Minimum direct gaps results for crystals that contain magnesium

This record gives calculated minimum direct gaps for 8 crystals that contain magnesium. The calculations were run in VASP with PBE+D3. The crystal structures had been relaxed with PBE beforehand. The mean atomic mass was not a result of the calculations. It followed from the chemical formula.

| crystal | structure | mean atomic mass (u) | minimum direct gap (eV) |
|---|---|---|---|
| MgCdSe2 | P3m1 | 73.66 | 1.31 |
| Mg2CdO3 | P-3m1 | 34.84 | 2.07 |
| MgCdTe2 | R3m | 97.98 | 1.23 |
| MgZn5O6 | P-4m2 | 37.27 | 0.94 |
| MgZnO2 | P4/mmm | 30.42 | 2.61 |
| MgZnO2 | R3m | 30.42 | 1.63 |
| Mg2SnO4 | Pbam | 33.05 | 2.73 |
| Mg2ZnCdO4 | Amm2 | 36.30 | 1.54 |

Crystals with a higher mean atomic mass generally had a smaller minimum direct gap. Against the tendency, Mg2SnO4 shows a higher mean atomic mass than MgZnO2 (R3m) (33.05 u vs. 30.42 u), while its minimum direct gap is larger (2.73 eV vs. 1.63 eV). Mg2SnO4 came out with the largest minimum direct gap, 2.73 eV. At the other end, MgZn5O6 gave 0.94 eV.